## Crystals that contain germanium compared by bulk moduli

For 11 crystals that contain germanium, the table gives the bulk moduli as calculated with LDA in the unnamed plane-wave code. The formula gives the mean atomic mass directly, independent of the calculations.

```
crystal           bulk modulus (GPa)  mean atomic mass (u)
LiGeN (P6_3mc)                    77                 31.19
SiGe (P6_3mc)                     85                 50.36
Ge3Si (I4/mmm)                    79                 61.49
Ni3Ge (Pm-3m)                    238                 62.18
Cu3Ge (P6_3/mmc)                 164                 65.82
GeAs (I4mm)                       73                 73.78
MoGe2 (I4/mmm)                   188                 80.40
SnGe3 (I4/mmm)                    71                 84.15
GeRh (Pnma)                      174                 87.77
GePd (Pnma)                      156                 89.53
ZrGeTe (P4/nmm)                  104                 97.15
```

In this table, the bulk modulus and the mean atomic mass show no clear relation. The bulk modulus is highest for Ni3Ge and lowest for SnGe3: 238 GPa against 71 GPa.